### Point defects in crystals that contain tin: calculated defect formation energy and maximum atomic spin moment

For 12 point defects in crystals that contain tin, the defect formation energy and maximum atomic spin moment were calculated with PBEsol, using VASP 6.6.1, and are summarised in the table.

```
crystal     crystal structure                                             defect  defect formation energy (eV)  max. spin moment of an atom (μB)
Ba2TiSnO6                Amm2                       Sn vacancy, cell of 39 atoms                          10.5                              0.28
MgZnSn2O6                  R3         Sn vacancy (site 1 of 2), cell of 39 atoms                          10.2                              0.45
Sn3PbO4                     –  Sn vacancy (site 1 of 2), sheet, cell of 31 atoms                           3.0                              0.21
Ti2SnO6                    C2                  Li interstitial, cell of 37 atoms                          −1.5                              0.28
CoSnBi2O6                  R3         Bi vacancy (site 2 of 2), cell of 29 atoms                           2.1                              2.82
Sc2SnPbO6                  R3         Sc vacancy (site 2 of 2), cell of 29 atoms                           9.6                              0.21
SrSnO3                   Imma                Sr-on-Sn antisite, cell of 30 atoms                           3.4                              0.18
Zn3CdSn2O8                 Pm         Zn vacancy (site 1 of 3), cell of 27 atoms                           4.7                              0.00
TiPtSn           half-Heusler                       Ti vacancy, cell of 23 atoms                           3.9                              0.00
Mg2SiSnN4                 I-4                Mg-on-Si antisite, cell of 40 atoms                           5.9                              0.22
MnSnO4                   P2/m                       Mn vacancy, cell of 23 atoms                           9.0                              2.54
Ni3Sn                P6_3/mmc                Ni-on-Sn antisite, cell of 24 atoms                           2.0                              0.50
```

A clear connection between the maximum atomic spin moment and the defect formation energy is not apparent in these data. All defects are taken as neutral. Their energies refer to exchange of atoms with the pure elements.